Worked example on point defects in crystals that contain indium: change in volume per atom and distance to the site's neighbours

We calculated the change in volume per atom and distance to the site's neighbours for 15 point defects in crystals that contain indium with PET-OMat-S in UPET. The results are given in the table.

| crystal | crystal structure | defect | change in volume (%) | mean distance to neighbours (Å) |
|---|---|---|---|---|
| In4SbP3 | P-43m | C-doped, cell of 32 atoms | -2.790 | 2.25 |
| Ga2InAs3 | I-4m2 | Ti-doped, cell of 30 atoms | -1.126 | 2.50 |
| GaIn3O6 | R3 | Zn-doped, cell of 40 atoms | -0.873 | 2.21 |
| Ga3In2Sb5 | R3m | Mg-doped, cell of 30 atoms | -0.694 | 2.78 |
| In4Sb3As | P-43m | Hg-doped, cell of 32 atoms | -0.281 | 2.80 |
| Al3In5As4P4 | Cm | Cd-doped, cell of 32 atoms | -0.162 | 2.60 |
| AlGa4InAs6 | Cm | Ge-doped, cell of 36 atoms | 0.098 | 2.47 |
| AlInSbAs | R3m | Sn-doped, cell of 28 atoms | 0.511 | 2.75 |
| AlInP2 | P-4m2 | 12.5% Pb | 0.776 | 2.65 |
| Al4InAs2P3 | R3m | Se-doped, cell of 30 atoms | 0.973 | 2.59 |
| Zr2InC | P6_3/mmc | 25% Mg, −3% biaxial strain in the (0001) plane | 1.039 | 3.27 |
| Al2InAsP2 | P3m1 | Pb-doped, cell of 24 atoms | 1.198 | 2.66 |
| AlInS3 | R3c | Pb-doped, cell of 30 atoms | 1.621 | 2.82 |
| Al2GaInP4 | R3m | Pb-doped, cell of 32 atoms | 2.225 | 2.64 |
| InBF4 | Pnma | S-doped, cell of 24 atoms | 5.798 | 1.95 |

Comparing the columns for distance to the site's neighbours and change in volume per atom revealed no clear tendency in either direction. Taking only the 4 crystals that contain antimony, we obtained a mean change in volume per atom of -0.814 %, compared with 1.052 % for all others. The change in volume per atom was largest for S-doped InBF4 and smallest for C-doped In4SbP3, with values of 5.798 % and -2.790 %.